For this exercise, 11 sheets that contain selenium were calculated with r2SCAN in VASP, and the table gives their effective electron mass and effective hole mass. A relaxation with PBE preceded these calculations and provided the crystal structures.

<table>
<tr><th>crystal</th><th>electron mass (mₑ)</th><th>hole mass (mₑ)</th></tr>
<tr><td>La2MnTe2Se2</td><td>0.6</td><td>0.6</td></tr>
<tr><td>Sb2Se3</td><td>0.1</td><td>0.6</td></tr>
<tr><td>Ge3PbSe4</td><td>0.5</td><td>0.2</td></tr>
<tr><td>BiSbSe3</td><td>0.1</td><td>1.1</td></tr>
<tr><td>Ge3Pb5Se8</td><td>0.8</td><td>0.3</td></tr>
<tr><td>PbSe</td><td>0.1</td><td>0.1</td></tr>
<tr><td>GePb3Se4</td><td>0.2</td><td>0.3</td></tr>
<tr><td>MnBi2Te2Se2</td><td>0.1</td><td>0.3</td></tr>
<tr><td>MnSb2Te2Se2</td><td>0.1</td><td>0.4</td></tr>
<tr><td>GaIn3Se3S</td><td>0.2</td><td>2.5</td></tr>
<tr><td>InSbSe3</td><td>0.2</td><td>0.4</td></tr>
</table>

In this set, no crystal has an effective hole mass above that of GaIn3Se3S (2.5 mₑ), and none has one below that of PbSe (0.1 mₑ). The effective hole mass does not follow the effective electron mass in any clear way for these crystals. Of the crystals in the table, 4 contain lead. Their mean effective hole mass is 0.2 mₑ, compared with 0.8 mₑ for all the others.